### Calculated distance to the site's neighbours, change in volume per atom and density of states near the Fermi level of point defects in crystals that contain molybdenum

For 10 point defects in crystals that contain molybdenum, the distance to the site's neighbours, change in volume per atom and density of states near the Fermi level given here were calculated with r2SCAN+D3(BJ)-ATM, using the unnamed plane-wave code.

| crystal | crystal structure | defect | mean distance to neighbours (Å) | change in volume (%) | DOS within 0.4 eV of the Fermi level (states/eV per atom) |
|---|---|---|---|---|---|
| MoP2 | Cmc2_1 | Ru-doped, cell of 36 atoms | 2.484 | -0.3 | 0.168 |
| VMo3S8 | Imm2 | W-doped, cell of 24 atoms | 2.388 | 0.2 | 0.222 |
| TaWMoS6 | P3m1 | N-doped, cell of 36 atoms | 2.009 | -0.8 | 0.258 |
| Ta3Mo3N4 | P4mm | 12.5% O | 2.216 | 0.1 | 0.308 |
| WMoN2 | P3m1 | C-doped, cell of 32 atoms | 2.160 | 0.2 | 0.332 |
| Ga2Mo2C | P6_3/mmc | Sn-doped, cell of 40 atoms | 2.921 | 1.2 | 0.387 |
| TaW2Mo2N5 | P3m1 | C-doped, cell of 40 atoms | 2.170 | 0.1 | 0.435 |
| W6MoN7 | P-6m2 | 14.3% Cl | 2.687 | 9.2 | 0.466 |
| NbMoSe2S2 | P-6m2 | 12.5% Bi | 2.867 | 2.3 | 0.489 |
| TaV2MoSi4 | Pmm2 | 25% Zr | 2.831 | 5.1 | 0.526 |

Taken as a whole, the table shows a tendency for the density of states near the Fermi level to be higher in crystals whose change in volume per atom is larger. For W-doped VMo3S8 (change in volume per atom 0.2 %, density of states near the Fermi level 0.222 states/eV per atom) and Ta3Mo3N4 with 12.5% O (change in volume per atom 0.1 %, density of states near the Fermi level 0.308 states/eV per atom), the tendency fails: the larger change in volume per atom belongs to W-doped VMo3S8, yet its density of states near the Fermi level is lower. TaV2MoSi4 with 25% Zr shows the highest density of states near the Fermi level in the table (0.526 states/eV per atom), while the lowest belongs to Ru-doped MoP2 (0.168 states/eV per atom).